A table of lattice parameters a for crystals of space group P-43m that contain carbon

We begin with a table of 9 crystals of space group P-43m that contain carbon and their lattice parameters a. The values come from calculations with PBE, carried out in VASP 6.6.1. The mean atomic mass in the table is not a result of the calculations. It follows directly from the formula.

| crystal | a (Å) | mean atomic mass (u) |
|---|---|---|
| Si5C3 | 4.67 | 22 |
| ScSi3C4 | 4.54 | 22 |
| Si3C4 | 4.41 | 19 |
| Ti4C | 4.36 | 41 |
| Si4C3 | 4.36 | 21 |
| Zn4C | 4.21 | 55 |
| ZrC7 | 4.04 | 22 |
| B4C3 | 3.86 | 11 |
| NbC4 | 3.60 | 28 |

- The lattice parameter a of Si5C3, 4.67 Å, is the largest in the table, while that of NbC4, 3.60 Å, is the smallest.
- For these crystals the mean atomic mass does not follow the lattice parameter a in any clear way.
- The mean lattice parameter a is 4.50 Å for the 4 crystals that contain silicon, and 4.01 Å for those that do not.